# Table of bulk modulus, effective electron mass, electronic permittivity and Debye temperature for crystals of space group P31m

We list 11 crystals of space group P31m in the table below. Each row shows the bulk modulus, effective electron mass, electronic permittivity and Debye temperature of one crystal. These values were computed with PBEsol in VASP 6.6.1.

<table>
<tr><th>crystal</th><th>bulk modulus (GPa)</th><th>electron mass (mₑ)</th><th>electronic relative permittivity</th><th>elastic Debye temperature (K)</th></tr>
<tr><td>Mg3Zn2CdSe3S3</td><td>58.95</td><td>0.15</td><td>5.56</td><td>262.42</td></tr>
<tr><td>AlIn2Si3C3N3</td><td>184.68</td><td>0.28</td><td>6.75</td><td>696.13</td></tr>
<tr><td>Al2InSi3C3N3</td><td>197.39</td><td>0.35</td><td>6.31</td><td>824.08</td></tr>
<tr><td>Al2GaB3N6</td><td>250.46</td><td>0.71</td><td>5.12</td><td>973.88</td></tr>
<tr><td>Sc2AlIn3N6</td><td>149.12</td><td>0.21</td><td>6.66</td><td>442.63</td></tr>
<tr><td>Al6PN5</td><td>172.22</td><td>0.29</td><td>5.61</td><td>811.83</td></tr>
<tr><td>Ge5SnC6</td><td>175.70</td><td>0.34</td><td>8.27</td><td>673.03</td></tr>
<tr><td>Y3Al2InN6</td><td>133.25</td><td>0.23</td><td>6.69</td><td>409.68</td></tr>
<tr><td>SiSn5C6</td><td>147.61</td><td>0.17</td><td>9.25</td><td>527.89</td></tr>
<tr><td>Mg6TeSe5</td><td>45.74</td><td>0.18</td><td>4.92</td><td>225.09</td></tr>
<tr><td>Li5AgI6</td><td>17.63</td><td>0.33</td><td>3.57</td><td>117.27</td></tr>
</table>

Where the bulk modulus is higher, the Debye temperature is usually higher too. AlIn2Si3C3N3 and Al6PN5 form an exception. AlIn2Si3C3N3 has the higher bulk modulus of the two, with 184.68 GPa against 172.22 GPa. Its Debye temperature, however, is lower, with 696.13 K against 811.83 K.